Computed lattice parameter a, Young's modulus and elastic constant C33 for a set of crystals of space group P-31m that contain oxygen

Using SevenNet, we computed the lattice parameter a, Young's modulus and elastic constant C33 of 8 crystals of space group P-31m that contain oxygen at the SevenNet-l3i5 level. The results are listed in the table.

```
crystal     a (Å)  Young's modulus (GPa)  C33 (GPa)
MgPbSb4O12  5.312                  124.3     107.72
ZnPbSb4O12  5.322                  111.1     109.70
SrSb2O6     5.352                  114.2      97.87
CdPbSb4O12  5.354                  111.0     102.13
SrPbSb4O12  5.366                  110.5      98.67
SrBi2O6     5.652                   80.6      72.69
Sc6O        5.655                  113.0     183.07
Y6O         6.145                   21.9      52.03
```

Of all entries, the lattice parameter a is largest for Y6O, at 6.145 Å, and smallest for MgPbSb4O12, at 5.312 Å. The lattice parameter a and the Young's modulus are inversely correlated: where the lattice parameter a is larger, the Young's modulus is usually lower.

Comparing Sc6O and CdPbSb4O12 shows a deviation from this behaviour, since Sc6O combines a larger lattice parameter a (5.655 Å against 5.354 Å) with a Young's modulus that is higher (113.0 GPa against 111.0 GPa). The mean lattice parameter a is 5.341 Å among the 5 crystals that contain antimony and 5.817 Å among the remaining ones.